Calculations with SCAN in VASP were carried out for 18 crystals of four elements, and the resulting density of states near the Fermi level and Fermi velocity are tabulated below. All structures used here had been relaxed beforehand, with PBEsol. Unlike the other columns, the mean atomic mass is obtained from the formula alone and was not calculated.

```
crystal	DOS within 0.2 eV of the Fermi level (states/eV per atom)	mean Fermi velocity (×10⁵ m/s)	mean atomic mass (u)
NaMoSO (R3m)	0.37	4.810	42
TiNbSiC (R3m)	0.55	4.516	45
AlCoNiCu (P4mm)	0.56	4.046	52
ZrNbSiC (R3m)	0.63	3.865	56
AlNiCuRh (P4mm)	0.67	3.125	63
TiTaCN (R3m)	0.32	7.042	64
TaVCN (R3m)	0.41	4.815	64
GaInAsN (P3m1)	0.30	4.548	68
AlInSbN (Pmm2)	0.27	8.234	69
TiGaAgPd (F-43m)	0.54	3.260	83
LiAlAgAu (F-43m)	0.25	12.810	85
AlNiCuIr (P4mm)	0.62	3.417	85
MnFeNiPt (Pmmm)	0.82	3.769	91
ScZrTaV (Pmm2)	0.98	3.318	92
InAgTeS (R3m)	0.32	5.468	96
HgPbSeS (Pmm2)	0.17	6.686	130
InCuPtPb (F-43m)	0.54	7.366	145
HgPbTeSe (P4/mmm)	0.27	6.832	154
```

The density of states near the Fermi level and the Fermi velocity are seen to move in opposite directions in most cases, so that crystals with a higher density of states near the Fermi level tend to show a lower Fermi velocity. An exception to this is found in InCuPtPb and GaInAsN. The density of states near the Fermi level of InCuPtPb is higher (0.54 states/eV per atom against 0.30 states/eV per atom), yet its Fermi velocity is higher, at 7.366 ×10⁵ m/s compared with 4.548 ×10⁵ m/s. The table may be divided into the 4 crystals that contain nickel and the others. The mean Fermi velocity is 3.589 ×10⁵ m/s in the first group and 5.969 ×10⁵ m/s in the second. The highest Fermi velocity in the table is found for LiAlAgAu, at 12.810 ×10⁵ m/s, and the lowest Fermi velocity for AlNiCuRh, at 3.125 ×10⁵ m/s.